## Films with (110) faces that contain carbon and their work function and density of states near the Fermi level

Below are 8 films with (110) faces that contain carbon. For each, the work function and density of states near the Fermi level are given. The values come from PBE calculations in Quantum ESPRESSO. Structures: relaxed first with PBEsol, a separate method.

| crystal | crystal structure | film | work function (eV) | DOS within 0.2 eV of the Fermi level (states/eV per atom) |
|---|---|---|---|---|
| Ta2VC3(110) | I4/mmm | 8.7 Å | 3.70 | 0.47 |
| HfTaC2(110) | P4/mmm | 11.3 Å | 3.39 | 0.31 |
| Co2C(110) | Pnnm | 12.2 Å | 4.42 | 1.16 |
| HfTiCN(110) | P4/mmm | 4.5 Å | 2.77 | 0.33 |
| HfTa2C3(110) | – | 9 Å, Hf at the surface | 3.37 | 0.38 |
| MoC(110) | zinc blende | 11.5 Å | 4.85 | 0.54 |
| Ti2CN(110) | P4/mmm | 4.2 Å | 3.22 | 0.36 |
| TaC(110) | – | 9 Å, Ta at the surface | 3.99 | 0.36 |

As a rule, the work function is larger where the density of states near the Fermi level is higher. The rule is not strict. Not every pair fits. For Ti2CN(110) the density of states near the Fermi level is 0.36 states/eV per atom and the work function is 3.22 eV. For HfTaC2(110) they are 0.31 states/eV per atom and 3.39 eV. The work function of Ti2CN(110) is smaller, although its density of states near the Fermi level is higher. Of all entries, Co2C(110) has the highest density of states near the Fermi level: 1.16 states/eV per atom. At the other end is HfTaC2(110), with 0.31 states/eV per atom.